For 8 platinum-doped crystals, distance to the site's neighbours and maximum atomic spin moment were calculated with HSE06 using the unnamed plane-wave code and are tabulated below.

```
crystal,crystal structure,defect,mean distance to neighbours (Å),max. spin moment of an atom (μB)
AuPO4,C2/c,"Pt-doped, cell of 36 atoms",1.950,0.547
Nb2O5,C2/c,"Pt-doped, cell of 28 atoms",1.977,0.704
GaN,wurtzite,"Pt-doped, cell of 36 atoms",2.097,1.248
Ni2SiO4,spinel,"Pt-doped, cell of 28 atoms",2.221,1.755
ZnS,wurtzite,"Pt-doped, cell of 36 atoms",2.396,0.981
ZnSe,wurtzite,"Pt-doped, cell of 36 atoms",2.506,0.951
FeCo2Si,Heusler,"Pt-doped, cell of 32 atoms",2.537,3.373
MnNi3,Cu3Au type,"Pt-doped, cell of 32 atoms",2.597,3.973
```

Crystals with a larger maximum atomic spin moment mostly have a larger distance to the site's neighbours. The trend does not hold for Pt-doped GaN and Pt-doped ZnSe. Pt-doped GaN has the larger maximum atomic spin moment, 1.248 μB against 0.951 μB, but its distance to the site's neighbours is smaller, 2.097 Å against 2.506 Å. The mean maximum atomic spin moment is 1.002 μB among the 3 crystals that contain oxygen and 2.105 μB among the others. Of all entries, Pt-doped MnNi3 has the largest maximum atomic spin moment and Pt-doped AuPO4 the smallest maximum atomic spin moment, at 3.973 μB and 0.547 μB.